Computed density, density of states near the Fermi level and mean nearest-neighbour distance for crystals of space group Pm

The table below lists the density, density of states near the Fermi level and mean nearest-neighbour distance of 11 crystals of space group Pm, which I calculated with PBEsol in the unnamed code. Unlike the other columns, the mean atomic mass was not calculated but obtained from the formula.

<table>
<tr><th>crystal</th><th>density (g/cm³)</th><th>mean atomic mass (u)</th><th>DOS within 0.2 eV of the Fermi level (states/eV per atom)</th><th>mean nearest-neighbour distance (Å)</th></tr>
<tr><td>ZrTi3Si4</td><td>4.725</td><td>43.40</td><td>0.301</td><td>2.497</td></tr>
<tr><td>V3Mn3Si2</td><td>6.798</td><td>46.73</td><td>0.852</td><td>2.424</td></tr>
<tr><td>GaB3Sb2AsP</td><td>5.503</td><td>56.45</td><td>0.163</td><td>2.130</td></tr>
<tr><td>In4Ag3Sb</td><td>8.191</td><td>113.08</td><td>0.367</td><td>2.805</td></tr>
<tr><td>VGeN2F2</td><td>4.530</td><td>31.60</td><td>0.325</td><td>1.911</td></tr>
<tr><td>V3Ni4Si</td><td>7.554</td><td>51.96</td><td>1.147</td><td>2.394</td></tr>
<tr><td>VNi3Si4</td><td>5.821</td><td>42.42</td><td>0.447</td><td>2.328</td></tr>
<tr><td>Co2NiPdGe4</td><td>8.772</td><td>71.69</td><td>0.410</td><td>2.342</td></tr>
<tr><td>Ag3Au3Sn2</td><td>13.055</td><td>143.99</td><td>0.275</td><td>2.894</td></tr>
<tr><td>Ti3NbSi3Ge</td><td>5.498</td><td>49.17</td><td>0.585</td><td>2.577</td></tr>
<tr><td>VPdSiGe</td><td>7.365</td><td>64.52</td><td>0.566</td><td>2.469</td></tr>
</table>

The density of states near the Fermi level and the mean atomic mass do not appear to be related in any clear way here. In this set, the density of states near the Fermi level is highest for V3Ni4Si and lowest for GaB3Sb2AsP.